The table below lists the defect formation energy and maximum shift of a host atom of 12 point defects in crystals that contain gallium. All values were calculated with PET-OMAD-S in UPET.

| crystal | crystal structure | defect | defect formation energy (eV) | max. shift of a host atom (Å) |
|---|---|---|---|---|
| Nb3Ga | Pm-3n | Ga-on-Nb antisite, cell of 32 atoms | 0.59 | 0.07 |
| GaIn | CsCl type | In-on-Ga antisite, cell of 32 atoms | −0.11 | 0.08 |
| AlGaInSb3 | Cm | Ga-on-In antisite (site 1 of 2), cell of 24 atoms | −0.07 | 0.14 |
| Ga2AsP | Pm | Ga vacancy (site 6 of 6), cell of 23 atoms | 3.85 | 0.22 |
| Ga4Sb3As | P-43m | Sb-on-Ga antisite, cell of 32 atoms | 1.35 | 0.22 |
| Al3GaPN3 | P3m1 | N vacancy (next to 1 Al and 3 Ga), cell of 31 atoms | 3.17 | 0.24 |
| AlGa3As2N2 | Cmm2 | N-on-As antisite, cell of 32 atoms | −0.82 | 0.39 |
| AlGaPN | P3m1 | Ga vacancy, cell of 35 atoms | 3.12 | 0.43 |
| Ga5InAs4P2 | Pm | As vacancy (site 1 of 4), cell of 23 atoms | 2.57 | 0.69 |
| Ga2SbAs | P-4m2 | Sb vacancy, cell of 31 atoms | 2.15 | 0.69 |
| Ga5AsP2N2 | R3m | H interstitial, cell of 41 atoms | −0.15 | 0.71 |
| AlGaAsN | R3m | N vacancy, cell of 27 atoms | 1.39 | 1.78 |

At 1.78 Å, the maximum shift of a host atom of the N vacancy in AlGaAsN is the largest in this set, while the Ga-on-Nb antisite in Nb3Ga has the smallest maximum shift of a host atom, 0.07 Å. For these crystals, the maximum shift of a host atom does not follow the defect formation energy in any clear way. The 7 crystals that contain arsenic have a mean maximum shift of a host atom of 0.67 Å, against 0.19 Å for the rest.